Crystals that contain silicon compared by minimum optical phonon frequency and elastic constant C12

For 6 crystals that contain silicon, the minimum optical phonon frequency and elastic constant C12 given here were computed with vdW-DF-cx, using SIESTA 5.4.2.

| crystal | structure | min. optical phonon at Γ (cm⁻¹) | C12 (GPa) |
|---|---|---|---|
| CaSiF6 | Fm-3m | −88.73 | 10.53 |
| HfPtSi | half-Heusler | 185.85 | 146.76 |
| HfSiC2 | P-4m2 | 212.60 | 63.02 |
| HfNiSi | half-Heusler | 244.61 | 104.10 |
| NiSi2 | fluorite | 306.34 | 124.67 |
| CoSi2 | fluorite | 342.68 | 153.65 |

Crystals with a higher minimum optical phonon frequency tend to have a higher elastic constant C12 as well, though the trend is not strict. Not every pair follows it, however. For HfNiSi the minimum optical phonon frequency is 244.61 cm⁻¹ and for HfPtSi it is 185.85 cm⁻¹, so HfNiSi has the higher minimum optical phonon frequency, but its elastic constant C12 of 104.10 GPa is lower than the 146.76 GPa found for HfPtSi. The elastic constant C12 ranges from 10.53 GPa for CaSiF6 to 153.65 GPa for CoSi2. The negative frequencies in the table should be read as imaginary ones. They show that the structure, in the form considered here, is not stable.